# Comparison of crystals of two elements by calculated volume per atom and density

For 9 crystals of two elements, the volume per atom and density were calculated with PBE using VASP 6.6.1, and the results are given in the table. It should be kept in mind that the mean atomic mass follows from the formula and is not a calculated result.

| crystal | structure | volume per atom (Å³) | mean atomic mass (u) | density (g/cm³) |
|---|---|---|---|---|
| B3N | Cmcm | 9.31 | 11.61 | 2.07 |
| CaF2 | fluorite | 13.97 | 26.02 | 3.09 |
| SnH | P-3m1 | 27.65 | 59.86 | 3.60 |
| Ti3Si2 | P6_3/m | 16.32 | 39.95 | 4.07 |
| BaTe | Imm2 | 44.55 | 132.47 | 4.94 |
| Zr2S | antifluorite | 19.84 | 71.50 | 5.99 |
| Au3Br2 | P-3m1 | 23.22 | 150.14 | 10.74 |
| PtC2 | Pnnm | 10.24 | 73.03 | 11.84 |
| AuIr | Pmma | 16.41 | 194.59 | 19.69 |

Values of the density range from 2.07 g/cm³ for B3N to 19.69 g/cm³ for AuIr. In most cases, the mean atomic mass is higher where the density is higher. Counter to the trend, Ti3Si2 shows a mean atomic mass of 39.95 u, which is lower than the 59.86 u found for SnH, even though Ti3Si2 has the higher density (4.07 g/cm³ against 3.60 g/cm³). The lower density of SnH cannot be attributed to lighter atoms, since its atoms are heavier than those of Ti3Si2. It arises instead from a larger volume per atom, 27.65 Å³ against 16.32 Å³.

It is generally found that volumes from PBE are slightly larger than measured ones, which makes the densities slightly too low.